# Calculated cohesive energies of crystals that contain sulfur

We report the cohesive energies of 13 crystals that contain sulfur, calculated at the AFQMC level with the unnamed code with VASP 6.6.1. All structures had previously been relaxed at the r2SCAN level. The formula alone determines the mean atomic mass listed in the table.

```
crystal            mean atomic mass (u)  cohesive energy (eV/atom)
MgS (NiAs type)                    28.2                        4.0
Be2GaCuS4 (I-42m)                  34.9                        4.2
LiAlS2 (I-42d)                     24.5                        4.3
SiS2 (rutile)                      30.7                        4.0
InPSe2S2 (C2)                      61.3                        3.3
Be4S3O (P-43m)                     18.5                        4.8
MgCdSeS (Pmm2)                     61.9                        3.2
AlPSe2S2 (C2)                      46.7                        3.7
SnS2 (I-42d)                       60.9                        3.6
AgGaS2 (P3m1)                      60.4                        3.5
ZnCdSeS (Pmm2)                     72.2                        2.9
AlCuS2 (R-3m)                      38.7                        4.2
Be2AlCuS4 (I-42m)                  29.6                        4.4
```

With 4.8 eV/atom, the cohesive energy of Be4S3O is the highest in the set. At the other end, ZnCdSeS has 2.9 eV/atom. Where the mean atomic mass is higher, the cohesive energy is usually lower. This does not hold for Be2GaCuS4 and MgS: Be2GaCuS4 has the higher mean atomic mass (34.9 u against 28.2 u), but its cohesive energy is higher (4.2 eV/atom against 4.0 eV/atom). Crystals that contain selenium (4 in total) have a mean cohesive energy of 3.3 eV/atom, against 4.1 eV/atom for the others.